The following table gives Fermi velocity and density of states near the Fermi level for 13 crystals that contain antimony. These are calculated values, obtained with GPAW at the PBEsol level. The crystal structures were relaxed beforehand with PBE. Mean atomic masses are taken from the formulae rather than from the calculations.

| crystal | structure | mean Fermi velocity (×10⁵ m/s) | DOS within 0.2 eV of the Fermi level (states/eV per atom) | mean atomic mass (u) |
|---|---|---|---|---|
| NbCdSb2 | P3m1 | 2.417 | 0.933 | 112.21 |
| NbMnSb2 | P-3m1 | 2.889 | 0.653 | 97.84 |
| AlGaSbN | P-6m2 | 3.752 | 0.503 | 58.12 |
| CuSbSe2 | P3m1 | 4.145 | 0.408 | 85.81 |
| B2SbN | P3m1 | 4.180 | 0.251 | 39.35 |
| CrSb | NiAs type | 4.590 | 0.570 | 86.88 |
| PdPtSbAs | P3m1 | 6.094 | 0.556 | 124.55 |
| ScSb | rock salt | 6.509 | 0.186 | 83.36 |
| B2SbN | Cm | 6.747 | 0.267 | 39.35 |
| AlGaSbN | Pmm2 | 7.163 | 0.322 | 58.12 |
| MnPdSb | half-Heusler | 7.425 | 0.308 | 94.37 |
| MnNiSb | half-Heusler | 7.871 | 0.253 | 78.46 |
| Ga2SbAs | P-4m2 | 10.366 | 0.396 | 84.03 |

The density of states near the Fermi level ranges from 0.186 states/eV per atom for ScSb to 0.933 states/eV per atom for NbCdSb2. There is a general tendency for the mean atomic mass to be higher where the density of states near the Fermi level is higher.

This does not hold for every pair. AlGaSbN (P-6m2) has the higher density of states near the Fermi level (0.503 states/eV per atom against 0.308 states/eV per atom for MnPdSb), yet its mean atomic mass is lower: 58.12 u against 94.37 u. A similar density of states near the Fermi level does not guarantee a similar mean atomic mass. B2SbN (P3m1) (0.251 states/eV per atom) and MnNiSb (0.253 states/eV per atom) have mean atomic masses of 39.35 u and 78.46 u respectively.